Using VASP 6.6.1 with SCAN, we calculated the net spin moments per atom of 9 crystals that contain manganese, and the results are collected in the table. Prior to these calculations, r2SCAN was used to relax the structures. Only the formula is needed for the mean atomic mass, so it is not a result of the calculations.

| crystal | structure | mean atomic mass (u) | net moment per atom (μB) |
|---|---|---|---|
| MnB2 | P6/mmm | 26 | 0.0 |
| MnFeH2O4 | Pmc2_1 | 22 | 0.1 |
| Ba3Mn2O8 | R-3m | 50 | 0.3 |
| MnFe2O4 | spinel | 33 | 0.7 |
| MnWO4 | P2/c | 50 | 0.8 |
| Mn4Al5Co | P4/mmm | 41 | 1.1 |
| MnAlSbS | R3m | 59 | 1.2 |
| MnFeAs | P-62m | 62 | 1.6 |
| MnFeSb | P-62m | 78 | 1.8 |

At 1.8 μB, the net spin moment per atom of MnFeSb is the largest listed. MnB2 sits at the other end with 0.0 μB. As a rule, though not always, the entries with a higher mean atomic mass also show a larger net spin moment per atom.

For Ba3Mn2O8 (mean atomic mass 50 u, net spin moment per atom 0.3 μB) and Mn4Al5Co (mean atomic mass 41 u, net spin moment per atom 1.1 μB), the tendency fails: the higher mean atomic mass belongs to Ba3Mn2O8, yet its net spin moment per atom is smaller. Mean net spin moment per atom: 0.5 μB for the 4 crystals that contain oxygen, 1.1 μB for the others.